This brief collects calculated values of refractive index and minimum direct gap for 20 crystals of three elements. All calculations were done with PBE in Quantum ESPRESSO.

```
crystal             long-wavelength refractive index  minimum direct gap (eV)
KHF2 (I4/mcm)                                  1.369                    6.975
RbAlF4 (P4/mbm)                                1.429                    6.962
PH4F (P6_3mc)                                  1.442                    5.647
HfSnO4 (F-43m)                                 1.511                    3.672
KClO3 (R3m)                                    1.517                    5.189
NaHO (Cmcm)                                    1.529                    2.814
RbTlF4 (P4/mbm)                                1.564                    2.735
CaCdF4 (P4/mmm)                                1.588                    4.227
Rb2BrCl (P4/mmm)                               1.644                    4.188
CsCaBr3 (P6_3/mmc)                             1.677                    4.204
BaBrF (P4/nmm)                                 1.787                    4.869
SiGe3O8 (C2/m)                                 2.068                    1.928
Hf3SiO8 (C2/m)                                 2.116                    2.830
PbClF (P4/nmm)                                 2.126                    3.453
HfSn3O8 (Cmmm)                                 2.160                    1.605
NaTaO3 (Pnma)                                  2.283                    2.654
PbIBr (P4/nmm)                                 2.541                    1.844
TaTl3Se4 (I-43m)                               2.707                    2.259
Sc3GaN4 (Pmm2)                                 2.741                    1.310
Al2GaP3 (Cmc2_1)                               2.979                    1.782
```

In most cases, a crystal whose refractive index is higher has a smaller minimum direct gap. The trend does not hold for BaBrF and NaHO. Although BaBrF has a higher refractive index (1.787 versus 1.529), its minimum direct gap is larger, at 4.869 eV compared with 2.814 eV.